## Comparing maximum shift of a host atom, defect formation energy, gap between filled and empty levels and outward shift of the neighbours across point defects in crystals that contain sulfur

We used VASP 6.6.1 with r2SCAN to calculate the maximum shift of a host atom, defect formation energy, gap between filled and empty levels and outward shift of the neighbours of 12 point defects in crystals that contain sulfur. The table shows what came out.

\begin{tabular}{lrrrrrr}
\hline
crystal & crystal structure & defect & max. shift of a host atom (Å) & defect formation energy (eV) & gap between filled and empty levels (eV) & mean outward shift of neighbours (Å) \\
\hline
Bi2S2O & – & S vacancy (1-fold site), sheet, cell of 19 atoms & 0.944 & 1.74 & 0.19 & -0.944 \\
SnPbSeS & Pmm2 & S vacancy, cell of 31 atoms & 0.716 & 1.67 & 0.18 & -0.135 \\
Zn2HgSeS2 & P3m1 & Zn vacancy (site 1 of 4), cell of 35 atoms & 0.425 & 3.48 & 0.00 & -0.072 \\
GeSnSeS & R3m & Sn vacancy, cell of 27 atoms & 0.277 & 0.64 & 0.00 & 0.141 \\
Ga2SeS & – & Se vacancy, sheet, cell of 35 atoms & 0.339 & 2.76 & 1.26 & -0.277 \\
ZrSO & P4/nmm & Zr vacancy, cell of 23 atoms & 0.177 & 11.53 & 0.00 & 0.177 \\
MgCdS2 & P3m1 & Cd-on-Mg antisite, cell of 36 atoms & 0.095 & 1.71 & 2.43 & 0.086 \\
ZrSnS4 & Pc & S-on-Sn antisite, cell of 24 atoms & 0.322 & 2.54 & 0.86 & 0.012 \\
Zn2TeS & R3m & Zn-on-Te antisite, cell of 28 atoms & 0.391 & 3.02 & 0.79 & -0.183 \\
Cd3Hg3Se4S2 & P3m1 & Hg vacancy (site 2 of 3), cell of 35 atoms & 0.251 & 2.23 & 0.00 & -0.237 \\
MgS & rock salt & Mg vacancy, cell of 31 atoms & 0.067 & 6.02 & 0.00 & 0.067 \\
MoS2 & – & Mo-on-S antisite, sheet, cell of 36 atoms & 0.112 & 8.15 & 0.52 & 0.034 \\
\hline
\end{tabular}

The S vacancy in Bi2S2O comes out with the largest maximum shift of a host atom in the table, 0.944 Å, while the Mg vacancy in MgS has the smallest, 0.067 Å. In general, the maximum shift of a host atom goes down as the outward shift of the neighbours goes up, although not in every case. The S vacancy in SnPbSeS and the Se vacancy in Ga2SeS depart from this pattern. The outward shift of the neighbours is larger for the S vacancy in SnPbSeS (-0.135 Å) than for the Se vacancy in Ga2SeS (-0.277 Å), yet the maximum shift of a host atom of the S vacancy in SnPbSeS, at 0.716 Å, is larger than the 0.339 Å found for the Se vacancy in Ga2SeS. Every defect is neutral, and the energies count atoms as coming from or going to the pure elements.